This page collects density of states near the Fermi level, surface energy and work function for 12 films that contain titanium. All values come from PBEsol calculations in VASP.

| crystal | crystal structure | film | DOS within 0.2 eV of the Fermi level (states/eV per atom) | surface energy (J/m²) | work function (eV) |
|---|---|---|---|---|---|
| HfTiC2(10-10) | R-3m | 5.5 Å | 0.65 | 4.2 | 3.98 |
| Hf5TiC6(100) | C2/m | 4.8 Å | 0.45 | 4.0 | 3.64 |
| Ti4VCN4(001) | Immm | 14.9 Å | 0.40 | 3.0 | 3.38 |
| Ti2N(100) | rutile | 4.9 Å | 1.50 | 2.9 | 3.40 |
| TiRu(110) | CsCl type | 8.6 Å | 0.71 | 2.8 | 4.68 |
| TiCuRu2(110) | P4/mmm | 6.5 Å | 1.15 | 2.3 | 4.84 |
| Ti3MoCN(010) | Imm2 | 8.4 Å | 0.84 | 2.2 | 3.68 |
| TiGaNiRu(110) | P4mm | 4.3 Å | 0.76 | 1.8 | 4.64 |
| TiAl2(001) | I4_1/amd | 6.0 Å | 0.43 | 1.8 | 4.38 |
| Ti2SeS(11-20) | P-6m2 | 9.8 Å | 0.82 | 1.3 | 3.82 |
| Ti4ZnAs4Se(001) | I4/mmm | 7.6 Å | 0.95 | 0.7 | 4.15 |
| TiVO4(100) | I-4m2 | 7.5 Å | 0.40 | 0.6 | 4.67 |

The density of states near the Fermi level does not follow the surface energy in any clear way here.